Crystals of space group P-3m1: elastic constant C11 and static permittivity

Using Quantum ESPRESSO with PBEsol, elastic constant C11 and static permittivity were computed for 13 crystals of space group P-3m1, and these values make up the table below.

```
crystal,C11 (GPa),static relative permittivity
Sc2Al3InN6,455,29.8
Sc2GaN3,424,45.8
Sc2Ga3InN6,405,44.1
Hf2CN4,235,17.4
Zr2CN4,230,18.7
Ti2CN4,219,29.9
Mg3P2,117,21.3
BaCa2S3,95,13.1
CaMg2Sb2,83,16.9
SrCa2P2,80,14.6
SrCa2As2,72,14.6
Li6I3N,53,17.8
CsKBr2,18,5.7
```

Next, set elastic constant C11 against static permittivity. On the whole, the crystals with a higher elastic constant C11 are those with a higher static permittivity. Compare BaCa2S3 with Li6I3N. With 95 GPa against 53 GPa, BaCa2S3 has the higher elastic constant C11, and still its static permittivity is lower: 13.1 against 17.8.